This table covers 13 films that contain oxygen. For each it gives ionisation energy, band gap and surface energy, as calculated with PBEsol using the unnamed plane-wave code.

| crystal | crystal structure | film | ionisation energy (eV) | band gap (eV) | surface energy (J/m²) |
|---|---|---|---|---|---|
| AlInCO(11-20) | P3m1 | 6.9 Å | 4.9 | 0.2 | 0.603 |
| InCuO2(11-20) | R-3m | 9.9 Å | 4.6 | 0.3 | 0.963 |
| Bi2SeO6(110) | Ccce | 8.0 Å | 6.6 | 2.6 | 0.297 |
| MgZn4O5(100) | I-4 | 14.4 Å | 6.0 | 1.1 | 1.755 |
| SrTa2O6(11-20) | P-31m | 7.9 Å | 7.6 | 4.2 | 0.989 |
| Sr2SnO4(110) | Cmce | 7.8 Å | 5.0 | 2.4 | 1.098 |
| ZrHf3O8(100) | Cmmm | 10.3 Å | 7.0 | 2.6 | 1.224 |
| In2O3(0001) | R-3c | 9.7 Å | 6.6 | 1.4 | 1.199 |
| PaYO4(110) | I4_1/amd | 7.5 Å | 5.0 | 3.0 | 1.299 |
| Cd2H2BrClO2(11-20) | P3m1 | 9.2 Å | 6.8 | 2.6 | 0.353 |
| Mg2V2O7(110) | C2/m | 10.1 Å | 7.5 | 2.8 | 0.619 |
| GeO2(110) | rutile | 6.3 Å | 8.1 | 1.9 | 0.832 |
| Na2HfZnO4(010) | C2/m | 6.3 Å | 5.0 | 2.3 | 1.301 |

The surface energy ranges from 0.297 J/m² for Bi2SeO6(110) to 1.755 J/m² for MgZn4O5(100). The surface energy and the ionisation energy show no clear relation here.